Point defects in crystals that contain bismuth: maximum shift of a host atom, defect formation energy and outward shift of the neighbours

The table below lists the maximum shift of a host atom, defect formation energy and outward shift of the neighbours of 13 point defects in crystals that contain bismuth, all calculated with PET-MAD-S 1.6 in UPET.

```
crystal      crystal structure                                                    defect  max. shift of a host atom (Å)  defect formation energy (eV)  mean outward shift of neighbours (Å)
SrRuBi2                 I4/mmm                              Ru vacancy, cell of 31 atoms                            0.3                         −0.45                                 −0.23
AlGa3Bi2As2               P3m1                Ga vacancy (site 2 of 3), cell of 31 atoms                            0.4                          1.98                                 −0.21
BiSb7                      R3m                Sb vacancy (site 2 of 3), cell of 31 atoms                            0.1                          1.53                                 −0.14
Mg14AlBi                 P-6m2     Mg vacancy (next to 2 Al and 10 Mg), cell of 31 atoms                            0.2                          0.86                                 −0.05
BiSbTe2Se                    –  Se-on-Te antisite (site 1 of 4), sheet, cell of 20 atoms                            0.1                         −0.09                                 −0.03
Zr2GaBiTe2               P-4m2                       Ga-on-Te antisite, cell of 24 atoms                            0.1                          1.55                                 −0.01
RbBiTe2               P6_3/mmc                              Bi vacancy, cell of 31 atoms                            0.1                          3.33                                 −0.01
TlBi2                   P6/mmm                       Bi-on-Tl antisite, cell of 36 atoms                            0.1                          0.64                                 −0.01
Ag4Bi4Se7S                 R3m       Ag vacancy (next to 1 S and 5 Se), cell of 31 atoms                            0.2                          0.02                                  0.06
CaAg4Bi2                  R-3m                       Ca-on-Bi antisite, cell of 28 atoms                            0.5                          0.61                                  0.06
PdBi                 NiAs type                              Bi vacancy, cell of 31 atoms                            0.1                          1.16                                  0.06
BiAs                       R3m                       Bi-on-As antisite, cell of 32 atoms                            0.2                          0.36                                  0.17
InBiS3                  P2_1/m                              In vacancy, cell of 29 atoms                            1.3                          3.76                                  0.33
```

Sorting the table by maximum shift of a host atom does not put the outward shift of the neighbours into any recognisable order. The largest outward shift of the neighbours in this table is that of the In vacancy in InBiS3, 0.33 Å, while the smallest is that of the Ru vacancy in SrRuBi2, −0.23 Å.

Each defect is neutral, and its energy is given for atoms exchanged with the pure elements.